VASP 6.6.1 was used with PBEsol to calculate electron affinity, minimum direct gap, surface energy and ionisation energy. The calculations cover 7 films with (110) faces. The table below gives the results.

```
crystal      crystal structure    film  electron affinity (eV)  minimum direct gap (eV)  surface energy (J/m²)  ionisation energy (eV)
AlN(110)             rock salt  21.5 Å                   3.345                      1.3                    3.4                     4.6
YN(110)              rock salt   6.9 Å                   1.915                      1.0                    2.2                     2.9
HfC(110)           zinc blende  10.6 Å                   3.051                      0.3                    2.1                     3.2
GaAlN2(110)             P4/mmm  10.4 Å                   3.718                      1.4                    1.2                     4.4
YbH2(110)                 Pnma   7.4 Å                   1.979                      2.7                    1.0                     4.6
AlInP2(110)              I-42d   8.0 Å                   4.152                      1.7                    0.8                     5.6
ZnSnP2(110)              I-42d   8.0 Å                   4.534                      1.1                    0.8                     5.2
```

In this table, a higher ionisation energy tends to go with a lower surface energy. The tendency has exceptions. The tendency does not hold for every pair. For AlN(110), the ionisation energy is higher than for HfC(110) (4.6 eV and 3.2 eV), but the surface energy is higher (3.4 J/m² and 2.1 J/m²). Consider the 3 crystals that contain nitrogen. Their surface energy averages 2.3 J/m². The remaining crystals average 1.2 J/m².